This table covers 16 crystals that contain indium. Their formation energy and density were calculated in UPET at the PET-MAD-S 1.6 level.

```
crystal	structure	formation energy (eV/atom)	density (g/cm³)
Cs2ScInI6	Fm-3m	-1.558	4.2
Sc2GaInN4	P2_1/m	-1.105	6.1
Sc3AlIn3N7	Cm	-1.072	6.3
Y2AlIn3N6	Cm	-0.780	6.8
CaIn2P2	P6_3/mmc	-0.769	4.4
Al3InP2N2	Pm	-0.676	3.7
CaIn2	P6_3/mmc	-0.581	5.5
GaIn2Cu3Se3S3	P31m	-0.523	5.1
InPb4Te5	I4/mmm	-0.494	7.6
GaIn3As2P2	Pmm2	-0.381	5.1
AlIn3Sb2As2	R3m	-0.301	5.3
GaIn5Sb3As2P	Pm	-0.269	5.5
AlIn4Sb3P2	R3m	-0.248	5.1
AlGaIn2B2As6	Cm	-0.165	5.3
GaInBAs3	P3m1	-0.050	5.4
InAgSn	R3m	0.119	8.2
```

The highest density in the table belongs to InAgSn (8.2 g/cm³), the lowest to Al3InP2N2 (3.7 g/cm³). Within this set, formation energy and density appear unrelated. Taken as a group, the 5 crystals that contain phosphorus have a mean density of 4.8 g/cm³, while the others have one of 6.0 g/cm³.